Density of states near the Fermi level, volume per atom and formation energy calculated for crystals of space group Fm-3m

The table below lists the density of states near the Fermi level, volume per atom and formation energy of 13 crystals of space group Fm-3m, all calculated with r2SCAN in the unnamed code.

```
crystal,DOS within 0.2 eV of the Fermi level (states/eV per atom),volume per atom (Å³),formation energy (eV/atom)
Sr2WMoO6,0.18,12.827,-2.643
Sr2CrMoO6,0.23,11.941,-2.777
BaSrNb2O6,0.25,13.481,-3.100
AlAg3,0.26,16.694,-0.014
BaLaTi2O6,0.27,12.450,-3.474
AgAu7,0.29,17.488,-0.031
La2TiNiS6,0.31,19.940,-1.587
CeTl3F6,0.37,22.964,-2.725
TiIr7,0.58,14.226,-0.406
Sr2MgBiO6,0.61,13.598,-2.140
Nb3Mo,1.07,17.270,-0.058
Sc6In2O,1.10,20.077,-1.050
Y2Sc6CN,1.77,20.605,-0.367
```

- Among these crystals, Y2Sc6CN has the highest density of states near the Fermi level, 1.77 states/eV per atom, and Sr2WMoO6 the lowest density of states near the Fermi level, 0.18 states/eV per atom.
- There is a general tendency for the volume per atom to be larger where the density of states near the Fermi level is higher.
- This does not hold for Sr2MgBiO6 compared with AgAu7. With a higher density of states near the Fermi level, 0.61 states/eV per atom versus 0.29 states/eV per atom, Sr2MgBiO6 nonetheless has a smaller volume per atom, 13.598 Å³ versus 17.488 Å³.
- Nb3Mo and CeTl3F6 provide a further exception: with 1.07 states/eV per atom, the density of states near the Fermi level of Nb3Mo is higher than the 0.37 states/eV per atom of CeTl3F6, while the volume per atom of Nb3Mo, at 17.270 Å³, is smaller than that of CeTl3F6 (22.964 Å³).